Computed net spin moments per atom for crystals that contain manganese

Calculations with LDA in GPAW have now been completed for 10 crystals that contain manganese, and the table presents the resulting net spin moments per atom. Structural relaxation had been carried out in advance with rev-vdW-DF2, and the resulting geometries were used as given. The column for mean atomic mass requires no calculation, since it is determined by the formula.

| crystal | structure | net moment per atom (μB) | mean atomic mass (u) |
|---|---|---|---|
| MnBiSe3 | C2/m | 0.000 | 100.17 |
| MnI2 | C2/m | 0.000 | 102.91 |
| MnBiTe3 | C2/m | 0.000 | 129.34 |
| TiMnIr2Br12 | C2 | 0.312 | 90.38 |
| MnPtS4 | P2/m | 0.463 | 63.04 |
| MnIrBr6 | C2/c | 0.500 | 90.82 |
| MnCdCl4 | C2/m | 0.833 | 51.52 |
| MnCdCl4 | P2/m | 0.833 | 51.52 |
| MnTeS | P2/m | 0.869 | 71.53 |
| MnSeS | P2/m | 0.872 | 55.32 |

In general, the higher the mean atomic mass, the smaller the net spin moment per atom, with some exceptions. MnTeS and MnCdCl4 (C2/m) form an exception: the higher mean atomic mass belongs to MnTeS (71.53 u, compared with 51.52 u), whereas its net spin moment per atom (0.869 μB) is larger than that of MnCdCl4 (C2/m) (0.833 μB). For the 3 entries that contain sulfur, the mean net spin moment per atom amounts to 0.735 μB, as against 0.354 μB for the remainder.